The values in this table are calculated volume per atom and formation energy for 8 crystals that contain molybdenum, obtained with rVV10 as implemented in the unnamed code.

```
crystal     structure  volume per atom (Å³)  formation energy (eV/atom)
ReMoO6         P2_1/m                12.588                      −1.871
VMoS4            C2/m                17.997                      −0.847
VMo3S8             Pm                18.438                      −0.832
NbMo3S8          Imm2                18.845                      −1.012
ReMo3Se2S6         Cm                19.161                      −0.726
Mo2TeS3          P3m1                20.291                      −0.720
MoSn3Se8        P-6m2                24.886                      −0.135
ZrMoTe4        P2_1/m                28.784                      −0.453
```

Of all entries, MoSn3Se8 has the highest formation energy (−0.135 eV/atom) and ReMoO6 the lowest (−1.871 eV/atom). The formation energy and the volume per atom tend to rise together: a higher formation energy usually goes with a larger volume per atom. Compare VMoS4 and NbMo3S8: the formation energy is −0.847 eV/atom for VMoS4 and −1.012 eV/atom for NbMo3S8, while the volume per atom is 17.997 Å³ and 18.845 Å³. So the crystal with the higher formation energy here has the smaller volume per atom.